### Crystals of space group I-42m: mean nearest-neighbour distance, formation energy and band gap

Listed below are 8 crystals of space group I-42m with their mean nearest-neighbour distance, formation energy and band gap, as obtained from PBE calculations in CP2K. Measured band gaps are usually larger than those calculated with PBE.

| crystal | mean nearest-neighbour distance (Å) | formation energy (eV/atom) | band gap (eV) |
|---|---|---|---|
| In4SbAsP2 | 2.65 | -0.21 | 0.0 |
| Ba3Sr3Pb2SO | 2.97 | -1.23 | 0.0 |
| BaSrTa2N2O4 | 2.21 | -2.41 | 0.5 |
| Ba6SiGeO10 | 2.17 | -2.65 | 3.0 |
| KScTi2O6 | 2.06 | -2.85 | 1.9 |
| KScZr2O6 | 2.18 | -3.03 | 3.0 |
| ZrTi3O8 | 1.91 | -3.05 | 2.5 |
| KScHf2O6 | 2.15 | -3.17 | 3.1 |

- The mean nearest-neighbour distance and the formation energy largely increase together: the higher the formation energy, the larger the mean nearest-neighbour distance in most cases.
- An exception to this tendency is In4SbAsP2: its formation energy is higher than that of Ba3Sr3Pb2SO (-0.21 eV/atom against -1.23 eV/atom), yet its mean nearest-neighbour distance is smaller (2.65 Å against 2.97 Å).
- No monotonic trend of the mean nearest-neighbour distance is found along the series KScTi2O6 2.06 Å, KScZr2O6 2.18 Å, KScHf2O6 2.15 Å, although only a single element is replaced by the next one down its group.